Point defects in crystals that contain silicon: maximum atomic spin moment and maximum gap near the Fermi level

Here are the maximum atomic spin moment and maximum gap near the Fermi level for 6 point defects in crystals that contain silicon. All values were calculated with r2SCAN+rVV10, using VASP. Before these calculations, the structures had been relaxed with r2SCAN.

```
crystal     crystal structure                                      defect  max. spin moment of an atom (μB)  max. gap near the Fermi level (eV)
HfTi2Si3C6               P31m                Ti vacancy, cell of 35 atoms                              0.30                                0.41
Zr3Si3N8                   R3                  Ge-doped, cell of 28 atoms                              0.11                                0.62
TiSi3O8                  P2/m                                     12.5% N                              0.60                                1.37
KAlSiO4                  P6_3                  Sb-doped, cell of 42 atoms                              0.18                                2.22
YTaSi2O8                  I-4  Si vacancy (site 1 of 2), cell of 23 atoms                              0.67                                2.23
ZrSiO4               I4_1/amd                  Ta-doped, cell of 48 atoms                              0.75                                4.11
```

Looking down the columns, the crystals with the larger maximum gap near the Fermi level usually also have the larger maximum atomic spin moment. Compare Ge-doped Zr3Si3N8 and the Ti vacancy in HfTi2Si3C6: the maximum gap near the Fermi level is larger for Ge-doped Zr3Si3N8 (0.62 eV, against 0.41 eV), but the maximum atomic spin moment is smaller (0.11 μB, against 0.30 μB). Ta-doped ZrSiO4 has the largest maximum gap near the Fermi level in the table, 4.11 eV, and the Ti vacancy in HfTi2Si3C6 the smallest, 0.41 eV. With maximum gaps near the Fermi level of 2.22 eV and 2.23 eV, Sb-doped KAlSiO4 and the Si vacancy in YTaSi2O8 hardly differ in this respect. In maximum atomic spin moment, though, they are clearly apart: 0.18 μB for Sb-doped KAlSiO4 and 0.67 μB for the Si vacancy in YTaSi2O8.